Unnamed-code calculations with PBEsol provided the mean nearest-neighbour distance, density and formation energy of the 15 crystals that contain molybdenum in the table. The mean atomic mass is not a result of the calculations. It follows from the chemical formula.

| crystal | structure | mean nearest-neighbour distance (Å) | density (g/cm³) | formation energy (eV/atom) | mean atomic mass (u) |
|---|---|---|---|---|---|
| Cu2Mo | P6/mmm | 2.4409 | 9.8 | 0.236 | 74 |
| MoSe3 | ReO3 type | 2.4421 | 4.7 | 0.185 | 83 |
| W2MoSe9 | Cmmm | 2.4449 | 5.1 | 0.178 | 98 |
| ZnMoN2 | P3m1 | 2.0844 | 8.0 | 0.021 | 47 |
| V2Mo | cubic Laves | 2.5911 | 7.9 | 0.010 | 66 |
| ZrHf3Mo8 | R3m | 2.8022 | 11.0 | -0.153 | 116 |
| WMo2N3 | C2/m | 2.1546 | 11.8 | -0.533 | 70 |
| TaWMo2N2 | P4mm | 2.1431 | 13.6 | -0.569 | 97 |
| TaWMoP3 | P-6m2 | 2.4573 | 10.5 | -0.753 | 92 |
| TiNb2MoS8 | Cm | 2.3175 | 3.9 | -0.872 | 49 |
| HfTi2MoN4 | I-4m2 | 2.1097 | 8.8 | -1.492 | 53 |
| MoSnO4 | Cmmm | 2.0257 | 6.5 | -1.720 | 46 |
| MoO3 | ReO3 type | 1.8942 | 4.4 | -1.895 | 36 |
| La3Mo2N3O4 | I-4m2 | 2.1302 | 7.4 | -2.127 | 60 |
| K2TiMoO6 | Amm2 | 1.9684 | 4.2 | -2.357 | 32 |

- In general, the mean atomic mass is higher where the mean nearest-neighbour distance is larger.
- V2Mo and TaWMo2N2 are one exception. V2Mo has the larger mean nearest-neighbour distance of the two, 2.5911 Å compared with 2.1431 Å, while its mean atomic mass, 66 u, is lower than that of TaWMo2N2, 97 u.
- The largest and smallest values of the mean nearest-neighbour distance are those of ZrHf3Mo8 (2.8022 Å) and MoO3 (1.8942 Å).

Calculations of this kind do not establish whether all of these crystals can be synthesized, and some of them exist only hypothetically.